Calculated minimum direct gaps for crystals that contain silicon

Using GPAW with HSE06@PBE, the minimum direct gaps were calculated for 17 crystals that contain silicon. The table below shows what came out. These calculations did not relax the structures themselves. The structures had already been relaxed with PBE. The column with the mean atomic mass is different from the others, because it depends only on the formula and not on any calculation.

| crystal | structure | mean atomic mass (u) | minimum direct gap (eV) |
|---|---|---|---|
| SiO2 | P3_121 | 20.0 | 7.8 |
| SiGe3 | Cm | 61.5 | 0.9 |
| SrCaSi | Pnma | 51.9 | 0.9 |
| MgSiO3 | R3c | 20.1 | 7.1 |
| SiC | wurtzite | 20.0 | 5.0 |
| Si2PbN4 | Cc | 45.6 | 2.2 |
| ZrHfSi2O8 | I-4 | 37.8 | 6.6 |
| Si14GeSn | P-42m | 36.5 | 0.9 |
| Si4GePbN8 | Pm | 36.0 | 2.9 |
| ZnSiP2 | I-42d | 38.9 | 2.1 |
| Si14GeC | P-42m | 29.9 | 0.9 |
| Si5GeSnC5 | P3 | 32.7 | 2.6 |
| Si5GeC6 | P31m | 23.8 | 3.3 |
| Si2GeCO8 | P3 | 22.4 | 6.1 |
| HfSi3O8 | Cmmm | 32.6 | 5.4 |
| Si3SnO8 | P2/m | 27.6 | 4.6 |
| HfSi2GeO8 | I-4m2 | 36.3 | 2.9 |

There is a tendency in the table: where the minimum direct gap is larger, the mean atomic mass is usually lower. It is a tendency, not a strict law, so some crystals may not follow it. We can see an exception when we compare ZrHfSi2O8 with Si14GeC. ZrHfSi2O8 has the larger minimum direct gap (6.6 eV against 0.9 eV), and yet its mean atomic mass of 37.8 u is higher than the 29.9 u of Si14GeC.